## Table of ionisation energy, minimum direct gap and electron affinity for films with (010) faces

This table summarises the ionisation energy, minimum direct gap and electron affinity of 8 films with (010) faces. Each value comes from a PBE calculation run in CP2K. All structures were first relaxed with PBEsol and then used unchanged in the calculations.

| crystal | crystal structure | film | ionisation energy (eV) | minimum direct gap (eV) | electron affinity (eV) |
|---|---|---|---|---|---|
| TiO2(010) | Pbca | 13.8 Å | 7.84 | 2.3 | 5.6 |
| GaAl3N4(010) | Cm | 6.3 Å | 5.84 | 2.6 | 3.2 |
| AlBN2(010) | Pmc2_1 | 20.1 Å | 5.28 | 2.1 | 3.2 |
| Na3Ag2Cl5(010) | Immm | 8.3 Å | 5.13 | 2.2 | 3.0 |
| Al3InAs4(010) | Cm | 10.2 Å | 5.12 | 1.2 | 4.3 |
| Si6Ge3C(010) | Cm | 7.5 Å | 4.64 | 0.3 | 4.5 |
| LiYO2(010) | P2_1/c | 12.2 Å | 4.58 | 3.1 | 1.5 |
| LaYO3(010) | C2/m | 3.8 Å | 4.20 | 2.9 | 1.4 |

As a rule, though not in every case, the electron affinity is smaller where the minimum direct gap is larger. The tendency does not hold for TiO2(010) and AlBN2(010). The minimum direct gap is 2.3 eV for TiO2(010) and 2.1 eV for AlBN2(010), while the electron affinity is 5.6 eV and 3.2 eV respectively, so the electron affinity of TiO2(010) is larger. The mean minimum direct gap is 2.8 eV among the 3 crystals that contain oxygen and 1.7 eV among the rest. LiYO2(010) tops the table for minimum direct gap with 3.1 eV, while Si6Ge3C(010) comes last with 0.3 eV.